The effective hole mass, effective electron mass and Poisson's ratio given here for 16 crystals of three elements are results of LDA calculations carried out with CP2K.

| crystal | structure | hole mass (mₑ) | electron mass (mₑ) | Poisson's ratio |
|---|---|---|---|---|
| AlGa2As3 | P3m1 | 0.115 | 0.05 | 0.247 |
| In2SeS | P-3m1 | 0.144 | 0.08 | 0.283 |
| ZnCd3Se4 | Pm | 0.158 | 0.05 | 0.357 |
| Ga4AsP3 | I-42m | 0.171 | 0.35 | 0.241 |
| Al3Sb2As | P3m1 | 0.199 | 0.11 | 0.260 |
| AlInP2 | P3m1 | 0.286 | 0.34 | 0.286 |
| Ca4Te3Se | Pm-3m | 0.291 | 0.30 | 0.230 |
| Al2TeSe | P6_3mc | 0.316 | 0.41 | 0.254 |
| Al4As3P | P3m1 | 0.316 | 0.34 | 0.267 |
| InBN2 | P-4m2 | 0.333 | 0.19 | 0.275 |
| Sc2InN3 | P-3m1 | 0.392 | 0.50 | 0.247 |
| Al7AsP6 | R3m | 0.459 | 0.31 | 0.264 |
| SiSeS | P3m1 | 0.515 | 0.30 | 0.220 |
| Sn3Se4S2 | Cm | 0.563 | 0.26 | 0.259 |
| LaYI6 | R3 | 0.644 | 1.22 | 0.279 |
| TiNiGe | half-Heusler | 0.895 | 0.88 | 0.268 |

A Poisson's ratio of 0.357 is calculated for ZnCd3Se4, the highest value in the table. The lowest, 0.220, belongs to SiSeS. No clear relation between the effective electron mass and the Poisson's ratio is seen in this table.